# Table of volume per atom and Debye temperature for crystals that contain oxygen

The table below lists the volume per atom and Debye temperature of 13 crystals that contain oxygen, all calculated with PET-OMAD-S in UPET.

| crystal | structure | volume per atom (Å³) | elastic Debye temperature (K) |
|---|---|---|---|
| GeO2 | Pa-3 | 8.7 | 766 |
| LiOsO3 | R3c | 9.7 | 474 |
| SnSiO4 | I4_1/a | 9.8 | 537 |
| ScBO3 | R-3c | 9.9 | 730 |
| ZrSiO4 | Cmmm | 10.3 | 768 |
| ScPO4 | I4_1/amd | 10.5 | 721 |
| MgZnO2 | P3m1 | 11.9 | 454 |
| Na2HfMoO6 | R3 | 12.0 | 476 |
| LaYNb2O8 | C2 | 13.0 | 422 |
| Y2O3 | P-3m1 | 13.2 | 414 |
| LiNbO3 | Cmcm | 13.8 | 375 |
| SrMo2PbO8 | I-4 | 14.5 | 300 |
| LuBi2IO4 | P4/mmm | 17.8 | 267 |

The highest Debye temperature in the table belongs to ZrSiO4 (768 K), and the lowest to LuBi2IO4 (267 K). There is a general tendency for the volume per atom to be smaller in crystals whose Debye temperature is higher, with some exceptions. One exception to this is ZrSiO4, which has a higher Debye temperature than LiOsO3 (768 K against 474 K), yet its volume per atom of 10.3 Å³ is larger than the 9.7 Å³ of LiOsO3.